Listed here are 8 crystals of space group P4/mmm with their density of states near the Fermi level, degree of spin polarisation near the Fermi level, volume per atom and maximum atomic spin moment, calculated with PBEsol in VASP.

| crystal | DOS within 0.2 eV of the Fermi level (states/eV per atom) | degree of spin polarisation (%) | volume per atom (Å³) | max. spin moment of an atom (μB) |
|---|---|---|---|---|
| AlGaNi6 | 0.91 | 40.4 | 10.940 | 0.25 |
| Mn6GeSnC2 | 0.72 | 39.5 | 10.918 | 1.07 |
| Mn6GaSnC2 | 0.77 | 42.0 | 11.002 | 1.23 |
| VTeF2 | 0.81 | 80.7 | 19.134 | 1.38 |
| FeCo | 1.11 | 42.0 | 10.770 | 2.31 |
| FeCoNi6 | 1.29 | 76.2 | 10.505 | 2.79 |
| Nd2Ti2SeO5 | 3.26 | 92.2 | 13.816 | 3.24 |
| DyIn5Rh | 1.04 | 71.7 | 22.235 | 4.55 |

Of all entries, DyIn5Rh has the largest maximum atomic spin moment (4.55 μB). AlGaNi6 has the smallest (0.25 μB). The maximum atomic spin moment tends to be larger in crystals whose degree of spin polarisation near the Fermi level is higher. Compare VTeF2 and DyIn5Rh. The degree of spin polarisation near the Fermi level is 80.7 % for VTeF2 and 71.7 % for DyIn5Rh. The maximum atomic spin moment of VTeF2, 1.38 μB, is nevertheless smaller than that of DyIn5Rh, 4.55 μB.